Crystals of space group Imm2: calculated bulk modulus and volume per atom

The table gives the bulk modulus and volume per atom calculated for 11 crystals of space group Imm2. The calculations were performed with UPET at the PET-OMAD-S level.

| crystal | bulk modulus (GPa) | volume per atom (Å³) |
|---|---|---|
| AlIn4Sb5 | 41 | 33.393 |
| B3Sb2As | 108 | 16.320 |
| Mg3Se2S | 49 | 24.890 |
| Cd3SeS2 | 57 | 25.814 |
| Zn2HgSe3 | 58 | 24.270 |
| Sc3GaInN5 | 198 | 11.124 |
| TaVN2 | 311 | 9.600 |
| Sc3AlN4 | 169 | 12.350 |
| AlIn6BP6N2 | 85 | 20.145 |
| HfTa2Nb2C5 | 279 | 11.197 |
| TiVW2N2 | 263 | 11.413 |

The volume per atom ranges from 9.600 Å³ for TaVN2 to 33.393 Å³ for AlIn4Sb5. On the whole, crystals with a larger volume per atom are found to have a lower bulk modulus. Contrary to this tendency, Cd3SeS2 has a larger volume per atom than Mg3Se2S (25.814 Å³ against 24.890 Å³), while its bulk modulus is higher (57 GPa against 49 GPa). The 5 crystals that contain nitrogen have a mean volume per atom of 12.926 Å³, compared with 22.647 Å³ for the others.